Calculations with EAM in LAMMPS provided the outward shift of the neighbours and maximum shift of a host atom for the 10 gold vacancies in the following table.

```
crystal   crystal structure                                                                  defect  mean outward shift of neighbours (Å)  max. shift of a host atom (Å)
Au                      fcc                                            Au vacancy, cell of 26 atoms                                 -0.01                            0.0
AgAu2                  Immm                                            Au vacancy, cell of 26 atoms                                 -0.02                            0.2
AgAu7                 Fm-3m                   Au vacancy (next to 2 Ag and 10 Au), cell of 31 atoms                                 -0.03                            0.1
Au3Pt            Cu3Au type                                            Au vacancy, cell of 31 atoms                                 -0.04                            0.1
AgAu3                  R-3m                              Au vacancy (site 4 of 4), cell of 31 atoms                                 -0.04                            0.1
AuPd                   R-3m  Au vacancy, −0.5% biaxial strain in the (0001) plane, cell of 31 atoms                                 -0.04                            0.1
AuPd3            Cu3Au type                                            Au vacancy, cell of 31 atoms                                 -0.04                            0.0
CuAu7                 Fm-3m                            Au vacancy (next to 12 Au), cell of 31 atoms                                 -0.05                            0.0
AgAu2Pt3               Amm2                              Au vacancy (site 1 of 2), cell of 35 atoms                                 -0.05                            0.1
Cu3Au            Cu3Au type                                            Au vacancy, cell of 31 atoms                                 -0.06                            0.1
```

Of all entries, the Au vacancy in Au has the largest outward shift of the neighbours (-0.01 Å) and the Au vacancy in Cu3Au the smallest (-0.06 Å). In this set of crystals, the maximum shift of a host atom does not follow the outward shift of the neighbours in any clear way.